## Change in volume per atom, distance to the site's neighbours, substitution energy and density of states near the Fermi level of tin-doped crystals

The table lists the change in volume per atom, distance to the site's neighbours, substitution energy and density of states near the Fermi level of 12 tin-doped crystals, calculated with PBEsol in the unnamed code.

```
crystal,crystal structure,defect,change in volume (%),mean distance to neighbours (Å),substitution energy (eV),DOS within 0.4 eV of the Fermi level (states/eV per atom)
ThSb2,Cmme,"Sn-doped, +1.5% biaxial strain in the (110) plane, cell of 24 atoms",0.1,3.2504,1.058,0.5
CaCdBiF,P4/nmm,"Sn-doped, cell of 32 atoms",-0.3,2.8790,-0.043,0.1
BaIn9Ir2,P6/mmm,"Sn-doped, cell of 24 atoms",0.6,3.1765,0.155,0.3
Ti3SeS2,Cm,"Sn-doped, cell of 36 atoms",2.7,2.6576,4.579,0.4
MnAl12,Im-3,"Sn-doped, cell of 26 atoms",2.1,2.8605,0.585,0.3
Nb2AlC,P6_3/mmc,"Sn-doped, cell of 32 atoms",1.0,2.9994,0.131,0.4
Zr5Ge3,P6_3/mcm,"Sn-doped, cell of 32 atoms",1.2,2.9921,0.854,0.6
Nb2WSi3C6,P3m1,"Sn-doped, cell of 48 atoms",4.0,2.3661,5.681,0.3
WMo3N4,Cm,"Sn-doped, cell of 32 atoms",1.9,2.3161,4.274,0.4
AlCu,C2/m,"Sn-doped, cell of 30 atoms",2.1,2.7718,1.248,0.2
In2Pt,antifluorite,"Sn-doped, cell of 24 atoms",3.3,2.9645,1.589,0.4
Si5Ge3C2,Cm,"Sn-doped, cell of 30 atoms",1.7,2.4755,1.173,0.1
```

- A larger change in volume per atom tends to go with a higher substitution energy.
- Sn-doped MnAl12 breaks the pattern relative to Sn-doped Si5Ge3C2. Its change in volume per atom is larger (2.1 % against 1.7 %), and still its substitution energy is lower (0.585 eV against 1.173 eV).
- The substitution energy ranges from -0.043 eV for Sn-doped CaCdBiF to 5.681 eV for Sn-doped Nb2WSi3C6.

We treat the defects as neutral and take the pure elements as the source and sink of exchanged atoms.